This table covers 9 crystals that contain palladium. For each crystal it gives maximum zone-centre phonon frequency without LO shift, minimum optical phonon frequency and density of states near the Fermi level. The values come from r2SCAN calculations run in the unnamed plane-wave code.

```
crystal,structure,"max. phonon at Γ, no LO shift (cm⁻¹)",min. optical phonon at Γ (cm⁻¹),DOS within 0.2 eV of the Fermi level (states/eV per atom)
CuPd3Sn4,P-3m1,205.1,67,0.4
ThPd2Si2,I4/mmm,410.8,88,0.4
CuPd2Sb,P3m1,220.7,66,0.4
PdSnBr6,R-3,170.3,49,0.7
AgPdSn2,P-3m1,183.6,85,0.3
CoPdO2,R-3m,714.2,162,0.1
LaAl3Pd,I4mm,318.5,92,0.5
In2Pd,antifluorite,150.1,128,0.4
PdWSi,half-Heusler,250.5,164,1.7
```

The density of states near the Fermi level does not follow the maximum zone-centre phonon frequency without LO shift in any clear way here. The density of states near the Fermi level ranges from 0.1 states/eV per atom for CoPdO2 to 1.7 states/eV per atom for PdWSi.